The table below lists the elastic constant C33 and band gap of 6 crystals that contain phosphorus, all calculated with PBEsol in VASP.

```
crystal,C33 (GPa),band gap (eV)
LuAlP2 (P3m1),106.2,1.5
NaP3 (R-3m),20.0,0.8
BaLi4P2 (I4_1/amd),71.2,1.1
CaCd2SbP (P3m1),82.0,0.0
YScP2 (P4/mmm),228.4,0.0
CsCdP (P4/nmm),24.6,0.4
```

Sorting by elastic constant C33 leaves the band gap without a clear pattern.